The table lists effective hole mass, ionisation energy and minimum direct gap for 6 sheets that contain sulfur, calculated with optB86b-vdW in VASP. Structures were relaxed beforehand with PBE+D3(BJ).

\begin{tabular}{lrrrr}
\hline
crystal & form & hole mass (mₑ) & ionisation energy (eV) & minimum direct gap (eV) \\
\hline
ZrS2 & single layer & 0.26 & 6.514 & 1.7 \\
HfS2 & 2 layers & 0.26 & 6.454 & 2.0 \\
WSeS & single layer & 0.47 & 5.499 & 1.8 \\
MoS2 & single layer & 0.58 & 6.079 & 1.8 \\
Mo2Se3S & 2 layers & 1.38 & 5.557 & 1.3 \\
SnS2 & 4 layers & 1.88 & 6.750 & 1.6 \\
\hline
\end{tabular}

Here the minimum direct gap says little about the ionisation energy.